Calculated work function and density of states near the Fermi level of films that contain nickel

For 8 films that contain nickel, the work function and density of states near the Fermi level were determined by calculation. The method was PBE and the code was Quantum ESPRESSO 7.5.

| crystal | crystal structure | film | work function (eV) | DOS within 0.2 eV of the Fermi level (states/eV per atom) |
|---|---|---|---|---|
| NiSb2(010) | Pnnm | 12.8 Å | 4.49 | 0.6 |
| Ni3Sn4(110) | C2/m | 7.7 Å | 4.43 | 0.7 |
| Al3Ni(11-20) | R-3m | 5.7 Å | 4.29 | 0.5 |
| Ta4NiRu(100) | I422 | 12.5 Å | 4.02 | 1.1 |
| NiCuRu(110) | I4mm | 5.5 Å | 4.76 | 1.5 |
| NiCu4(001) | C2/m | 10.9 Å | 4.46 | 0.5 |
| FeNiCuO3(001) | – | 13 Å, Cu at the surface | 4.59 | 0.5 |
| AlNi(110) | – | 14 Å, Al at the surface | 4.76 | 0.5 |

Within this set, the work function shows no evident dependence on the density of states near the Fermi level.